### Outward shift of the neighbours, density of states near the Fermi level and maximum shift of a host atom across a set of point defects in crystals that contain boron

Using the unnamed code with r2SCAN, the outward shift of the neighbours, density of states near the Fermi level and maximum shift of a host atom were calculated for 13 point defects in crystals that contain boron, and the results are gathered in the table.

```
crystal    crystal structure                                             defect  mean outward shift of neighbours (Å)  DOS within 0.4 eV of the Fermi level (states/eV per atom)  max. shift of a host atom (Å)
ThB6                   Pm-3m                        B vacancy, cell of 27 atoms                                 -0.05                                                        0.2                           0.07
MoB2                P6_3/mmc          B vacancy (site 2 of 3), cell of 47 atoms                                 -0.05                                                        0.3                           0.05
InBP2                   P3m1          P vacancy (4-fold site), cell of 35 atoms                                  0.35                                                        0.1                           0.40
MoB4                    Immm                       Mo vacancy, cell of 39 atoms                                 -0.06                                                        0.2                           0.06
TaB                rock salt                        B vacancy, cell of 31 atoms                                  0.06                                                        0.2                           0.06
ZrNb3B8               P6/mmm          B vacancy (site 1 of 2), cell of 23 atoms                                  0.03                                                        0.2                           0.04
GaBSb2                  P3m1  Ga-on-Sb antisite (next to 4 B), cell of 32 atoms                                 -0.09                                                        0.1                           0.10
TiNbB2                  Amm2          B vacancy (site 2 of 2), cell of 27 atoms                                  0.15                                                        0.4                           0.15
Lu2AlGaB8               Amm2                Ga-on-Lu antisite, cell of 24 atoms                                  0.01                                                        0.1                           0.16
LaBC                    I4mm                        C vacancy, cell of 23 atoms                                 -1.34                                                        0.4                           1.34
LaLuRh6B4             P6/mmm                       Rh vacancy, cell of 35 atoms                                  0.01                                                        0.4                           0.14
Mo3B2                 P4/mbm         Mo vacancy (6-fold site), cell of 29 atoms                                 -0.03                                                        0.5                           0.06
LuYB4C4                 P4/m                        C vacancy, cell of 39 atoms                                  0.06                                                        0.2                           0.51
```

We find no consistent pattern linking the outward shift of the neighbours to the maximum shift of a host atom in this table. Of all entries, the C vacancy in LaBC shows the largest maximum shift of a host atom, 1.34 Å, and the B vacancy in ZrNb3B8 the smallest, 0.04 Å.